Maximum zone-centre phonon frequency without LO shift and band gap of crystals that contain oxygen

This entry collects maximum zone-centre phonon frequency without LO shift and band gap of 8 crystals that contain oxygen. We calculated everything with rev-vdW-DF2, using VASP.

```
crystal  structure  max. phonon at Γ, no LO shift (cm⁻¹)  band gap (eV)
CO           P2_13                                2122.6          5.817
MgTiO3        P4mm                                 805.4          2.825
As2O3        Fd-3m                                 739.8          4.018
AlGaO3         R3m                                 716.4          1.930
WSeO         P-6m2                                 671.9          0.000
SnPbCO        P3m1                                 560.7          0.000
SrSnCO        P3m1                                 501.9          0.251
IrSO          P3m1                                 403.4          0.000
```

In most cases the crystal with the larger band gap also has the higher maximum zone-centre phonon frequency without LO shift. SrSnCO and WSeO don't fit this. The band gap of SrSnCO is larger (0.251 eV vs. 0.000 eV), but its maximum zone-centre phonon frequency without LO shift of 501.9 cm⁻¹ is lower than the 671.9 cm⁻¹ of WSeO.